Computed values of maximum atomic spin moment, distance to the site's neighbours and substitution energy across point defects in crystals that contain bismuth

Listed below are 6 point defects in crystals that contain bismuth together with their maximum atomic spin moment, distance to the site's neighbours and substitution energy. Each value is the result of an r2SCAN+rVV10 calculation performed in the unnamed code.

| crystal | crystal structure | defect | max. spin moment of an atom (μB) | mean distance to neighbours (Å) | substitution energy (eV) |
|---|---|---|---|---|---|
| BiVO4 | I4_1/a | Ge-doped, cell of 24 atoms | 0.142 | 2.4529 | 1.920 |
| GeBi2Te4 | R-3m | Ti-doped, cell of 28 atoms | 1.002 | 2.8905 | -1.024 |
| BiFeO3 | R3c | Zr-doped, cell of 40 atoms | 3.879 | 2.0867 | -4.578 |
| SrBi2O4 | C2/m | P-doped, cell of 28 atoms | 0.524 | 2.5219 | 4.944 |
| GeBiSb3Se7 | P3m1 | Ti-doped, cell of 48 atoms | 0.879 | 2.6741 | -2.189 |
| Bi2SeO2 | I4/mmm | Fe-doped, cell of 25 atoms | 3.849 | 1.9800 | 0.815 |

- The maximum atomic spin moment ranges from 0.142 μB for Ge-doped BiVO4 to 3.879 μB for Zr-doped BiFeO3.
- A higher substitution energy mostly goes together with a smaller maximum atomic spin moment in this table.
- Not every pair follows the trend, however. Fe-doped Bi2SeO2 has a higher substitution energy than Ti-doped GeBiSb3Se7, with 0.815 eV compared with -2.189 eV, but its maximum atomic spin moment of 3.849 μB is larger than the 0.879 μB of Ti-doped GeBiSb3Se7.

Only neutral defects are considered, and the energies refer to exchange of atoms with the pure elements.